### Computed minimum direct gap and mean nearest-neighbour distance of sheets that contain tellurium

The table lists the minimum direct gap and mean nearest-neighbour distance of 7 sheets that contain tellurium, calculated at the PBE+D3 level with GPAW.

```
crystal                      form  minimum direct gap (eV)  mean nearest-neighbour distance (Å)
GaTe      turned 180°, Te over Te                      1.4                                 2.57
AlGaTe2              single layer                      2.1                                 2.59
GaInTe2              single layer                      1.4                                 2.70
As2Te2S              single layer                      0.8                                 2.74
Sb2TeSe2             single layer                      1.0                                 2.88
Bi2Te2S              single layer                      1.3                                 2.98
BiSbTe3              single layer                      1.0                                 3.06
```

With some exceptions, the crystals with a larger minimum direct gap show a smaller mean nearest-neighbour distance. A counterexample is given by Bi2Te2S and As2Te2S. With a minimum direct gap of 1.3 eV, Bi2Te2S exceeds As2Te2S (0.8 eV) in this respect, but its mean nearest-neighbour distance, 2.98 Å, is larger than the 2.74 Å found for As2Te2S. Among the crystals considered, AlGaTe2 has the largest minimum direct gap (2.1 eV), while As2Te2S has the smallest (0.8 eV). Crystals that contain gallium, 3 in number, show a mean minimum direct gap of 1.6 eV, whereas the others show a mean of 1.0 eV.